This table collects calculated density of states near the Fermi level and density for 13 crystals that contain tantalum. All values come from PBEsol calculations carried out in GPAW.

| crystal | DOS within 0.2 eV of the Fermi level (states/eV per atom) | density (g/cm³) |
|---|---|---|
| TaW (R-3m) | 1.10 | 17.748 |
| TaCd3 (Cu3Au type) | 0.35 | 11.486 |
| TiTaAlC (P-3m1) | 0.28 | 7.990 |
| Ta3VC4 (Pm-3m) | 0.42 | 12.625 |
| TaSbS5 (I4mm) | 0.43 | 3.330 |
| Ta4C (Pm-3m) | 0.81 | 15.452 |
| Ti2TaNbN4 (Pmm2) | 0.39 | 8.932 |
| Ta2VRu2N5 (P-6m2) | 0.64 | 11.336 |
| TaAl2 (P6_222) | 0.69 | 7.869 |
| TaV3Si3Ge (Pmm2) | 0.65 | 7.400 |
| TaNbSi (P3m1) | 0.49 | 9.706 |
| TaW4 (R-3m) | 0.39 | 19.008 |
| TiTaVGe3 (Imm2) | 0.79 | 8.299 |

No consistent connection between the density of states near the Fermi level and the density can be seen among these crystals.